Exercise: density of states near the Fermi level and Fermi velocity for crystals of space group F-43m

This exercise uses 9 crystals of space group F-43m. Their density of states near the Fermi level and Fermi velocity come from calculations with LDA in Elk 10.4.9. Before these calculations, the structures had been relaxed with PBEsol. Note the mean atomic mass column. It is taken from the formula, not from the calculations.

```
crystal   DOS within 0.2 eV of the Fermi level (states/eV per atom)  mean atomic mass (u)  mean Fermi velocity (×10⁵ m/s)
Na2AlIn                                                        0.22                 46.95                             6.6
Na2GaIn                                                        0.23                 57.63                             7.5
CuAgAuSn                                                       0.23                121.77                            10.8
Li2AuSn                                                        0.25                 82.39                            10.6
LiMgPtSn                                                       0.27                 86.26                             9.7
Li2InAu                                                        0.30                 81.42                            10.6
CuAgPtSn                                                       0.34                121.30                             9.7
Li2InRh                                                        0.35                 57.90                             7.6
Na2InSn                                                        0.60                 69.88                             6.7
```

Compare the density of states near the Fermi level with the mean atomic mass. No clear pattern appears. The density of states near the Fermi level ranges from 0.22 states/eV per atom for Na2AlIn to 0.60 states/eV per atom for Na2InSn.